Listed below are 16 crystals that contain aluminium, each with its volume per atom, effective electron mass and band gap, all calculated with PBEsol as implemented in CP2K.

| crystal | structure | volume per atom (Å³) | electron mass (mₑ) | band gap (eV) |
|---|---|---|---|---|
| ScAlGa2N4 | P-4m2 | 12.0 | 0.27 | 2.1 |
| Al3GaIn6P10 | C2 | 23.6 | 0.10 | 1.1 |
| Li3Al2GaO6 | C2/m | 8.5 | 0.49 | 4.9 |
| AlIn4P5 | Imm2 | 24.6 | 0.07 | 0.9 |
| YAl2GaO6 | R3 | 10.2 | 0.36 | 3.8 |
| Al2InAs2P | P3m1 | 24.2 | 0.09 | 0.8 |
| LaYAl2O6 | Imm2 | 10.6 | 0.71 | 4.1 |
| LuAlO3 | Imma | 10.0 | 0.62 | 4.5 |
| ScAl2GaS6 | R3 | 18.4 | 0.47 | 1.4 |
| AlF3 | R-3c | 10.9 | 0.65 | 7.7 |
| Lu2AlGaS5O | Cm | 19.5 | 0.30 | 0.9 |
| Al4SbAsP2 | Pmm2 | 23.5 | 0.26 | 0.5 |
| Al10GaInAs12 | Amm2 | 23.8 | 0.15 | 1.3 |
| ScAl2InS6 | R3 | 19.3 | 0.88 | 1.9 |
| Al2In2SbAsP2 | Pmm2 | 26.0 | 0.08 | 0.6 |
| Sc2AlGaS5O | Cm | 18.3 | 0.45 | 0.6 |

As a rule, though with some exceptions, the crystals with a larger volume per atom are those with a smaller effective electron mass. ScAl2InS6 departs from this trend. Its volume per atom is larger than that of YAl2GaO6 (19.3 Å³ against 10.2 Å³), yet its effective electron mass is larger (0.88 mₑ against 0.36 mₑ). A similar exception is presented by LaYAl2O6 and Li3Al2GaO6. Of the two, LaYAl2O6 has the larger volume per atom (10.6 Å³ and 8.5 Å³, respectively), while its effective electron mass of 0.71 mₑ is nonetheless larger than the value of 0.49 mₑ obtained for Li3Al2GaO6. The 5 crystals that contain phosphorus have a mean effective electron mass of 0.12 mₑ, compared with 0.49 mₑ for the remainder. ScAl2InS6 stands at the upper end of the range, with an effective electron mass of 0.88 mₑ, and AlIn4P5 at the lower end, with 0.07 mₑ. A similar volume per atom does not guarantee a similar effective electron mass: Lu2AlGaS5O and ScAl2InS6, at 19.5 Å³ and 19.3 Å³, have an effective electron mass of 0.30 mₑ and 0.88 mₑ respectively.

With PBEsol, calculated band gaps tend to fall below the measured values.